The following minimum direct gap, volume per atom and minimum optical phonon frequency values were obtained from CP2K calculations with LDA. The set comprised 12 crystals of two elements. Unlike the other columns, the mean atomic mass came directly from the composition.

```
crystal  structure  minimum direct gap (eV)  volume per atom (Å³)  min. optical phonon at Γ (cm⁻¹)  mean atomic mass (u)
GaSe           R3m                      0.7                  23.7                            57.81                  74.3
InS          P-6m2                      0.6                  25.0                            23.79                  73.4
InS            R3m                      0.6                  25.0                            46.98                  73.4
CdS      NiAs type                      0.5                  19.8                            59.95                  72.2
SiSe2       P3_121                      1.5                  24.0                            33.66                  62.0
Si2Sn        I-4m2                      0.3                  23.6                            67.94                  58.3
NiP2          C2/c                      0.2                  13.8                            89.31                  40.2
CrSi2       P6_422                      0.5                  11.3                           211.76                  36.1
GeO2      P4_2/mnm                      2.0                   9.1                           143.93                  34.9
SiS2        P3_121                      2.3                  20.2                            62.51                  30.7
TiO2        C222_1                      3.3                  23.6                            36.14                  26.6
SiC       wurtzite                      4.0                  10.1                           264.50                  20.0
```

The minimum optical phonon frequency ranged from 23.79 cm⁻¹ for InS (P-6m2) to 264.50 cm⁻¹ for SiC. Crystals with a larger volume per atom generally had a lower minimum optical phonon frequency. Against the tendency, Si2Sn shows a larger volume per atom than CdS (23.6 Å³ vs. 19.8 Å³), while its minimum optical phonon frequency is higher (67.94 cm⁻¹ vs. 59.95 cm⁻¹).